**Crystals that contain gold: volume per atom, Poisson's ratio and Young's modulus**

The table lists volume per atom, Poisson's ratio and Young's modulus for 12 crystals that contain gold, all calculated with PET-OMAD-S in UPET.

```
crystal         structure  volume per atom (Å³)  Poisson's ratio  Young's modulus (GPa)
Sc3Cu2AuSi3          Amm2                15.680            0.235                    185
AuPd               P4/mmm                15.681            0.404                    103
Li2InAu             F-43m                16.652            0.353                     54
InAgAu2              P3m1                18.177            0.400                     65
InAg4Au2Sn           P3m1                18.476            0.426                     43
ZrInAu2           Heusler                18.919            0.409                     70
CuAuSn2             P-3m1                20.276            0.350                     76
MgAuSn       half-Heusler                21.967            0.313                     81
Ag3AuSn4             P2/m                22.492            0.385                     49
InAu2Bi3           P4/mmm                24.709            0.440                     24
LaAu            CsCl type                25.902            0.426                     33
Y5AuTe4              I4/m                27.484            0.301                     73
```

On the whole, the crystals with a higher Young's modulus are those with a lower Poisson's ratio, with some exceptions. AuPd runs against this: its Young's modulus is higher than that of Li2InAu (103 GPa against 54 GPa), yet its Poisson's ratio, 0.404, is higher than the 0.353 of Li2InAu. With 185 GPa, Sc3Cu2AuSi3 has the highest Young's modulus in the table, while InAu2Bi3 has the lowest, 24 GPa.